Runs with PBEsol in VASP 6.6.1 give the degree of spin polarisation near the Fermi level, Fermi velocity, bulk modulus and shear modulus of 8 crystals that contain chromium shown below.

```
crystal            degree of spin polarisation (%)  mean Fermi velocity (×10⁵ m/s)  bulk modulus (GPa)  shear modulus (GPa)
SrCrO2 (P4/mmm)                               71.1                            2.23              119.55                 66.7
CrBe2Co (Heusler)                             27.3                            3.34              168.55                 80.9
CrGaCo2 (Heusler)                             94.8                            1.31              228.12                 83.8
Cr3Si (Fm-3m)                                  1.9                            2.97              232.90                 93.4
HfCrC2 (P4/mmm)                               51.4                            3.13              246.83                166.1
CrMoC2 (P4/mmm)                               27.7                            3.34              310.39                166.5
NbCrC2 (P4/mmm)                               39.7                            3.19              276.30                180.0
TaCrC2 (P4/mmm)                               46.5                            3.10              285.43                190.6
```

Sorting by shear modulus roughly sorts by bulk modulus too: the higher the shear modulus, the higher the bulk modulus, on the whole. Exceptions exist, among them NbCrC2 and CrMoC2. The shear modulus of NbCrC2 is higher (180.0 GPa versus 166.5 GPa), while its bulk modulus is lower (276.30 GPa versus 310.39 GPa). The shear modulus is highest for TaCrC2, at 190.6 GPa, and lowest for SrCrO2, at 66.7 GPa.